Crystals that contain barium, calculated volume per atom, formation energy and minimum direct gap

The table lists the volume per atom, formation energy and minimum direct gap of 15 crystals that contain barium, as calculated with LAK in VASP. The mean atomic mass is not a calculated result but follows from the formula. Whether every one of these crystals can actually be made is not shown by such calculations, and some are known only on paper.

| crystal | structure | volume per atom (Å³) | formation energy (eV/atom) | minimum direct gap (eV) | mean atomic mass (u) |
|---|---|---|---|---|---|
| BaPbPBr | Pmm2 | 45.854 | -1.04 | 1.2 | 113.85 |
| BaTiTe3 | P3m1 | 35.495 | -0.86 | 0.6 | 113.60 |
| BaBr2 | fluorite | 39.185 | -2.71 | 5.1 | 99.05 |
| Ba2YTaO6 | Fm-3m | 15.517 | -3.55 | 4.1 | 64.05 |
| Ba3In2O5F2 | I4/mmm | 17.143 | -2.89 | 3.4 | 63.30 |
| BaCaHf2O6 | P4/mmm | 14.225 | -3.67 | 4.5 | 63.04 |
| BaSrW2O8 | I-4 | 16.131 | -2.96 | 5.0 | 60.05 |
| Ba2ScTaO6 | Fm-3m | 14.357 | -3.57 | 3.8 | 59.66 |
| Ba2ScTaO6 | P4/mmm | 14.414 | -3.50 | 1.8 | 59.66 |
| BaSrScBiO6 | R3 | 14.736 | -2.70 | 2.3 | 57.49 |
| BaTiS3 | P3m1 | 24.570 | -1.54 | 1.0 | 56.28 |
| Ba2TiSnO6 | Fm-3m | 13.775 | -3.01 | 3.4 | 53.72 |
| Ba3Sc2O5F2 | I4/mmm | 16.326 | -3.72 | 4.4 | 51.66 |
| BaSrScSbO6 | R3 | 13.803 | -3.03 | 4.5 | 48.77 |
| BaMgC2O6 | R-3m | 12.213 | -2.41 | 4.8 | 28.17 |

- Crystals with a higher mean atomic mass tend to have a larger volume per atom as well.
- BaCaHf2O6 and Ba3Sc2O5F2 go against this. Although the mean atomic mass of BaCaHf2O6 (63.04 u) is higher than that of Ba3Sc2O5F2 (51.66 u), a smaller volume per atom is obtained for BaCaHf2O6: 14.225 Å³ against 16.326 Å³.
- For Ba2YTaO6 and BaTiS3, too, the tendency does not hold. The mean atomic mass of Ba2YTaO6 is higher (64.05 u against 56.28 u), but a volume per atom of 15.517 Å³ is calculated for Ba2YTaO6, which is smaller than the 24.570 Å³ obtained for BaTiS3.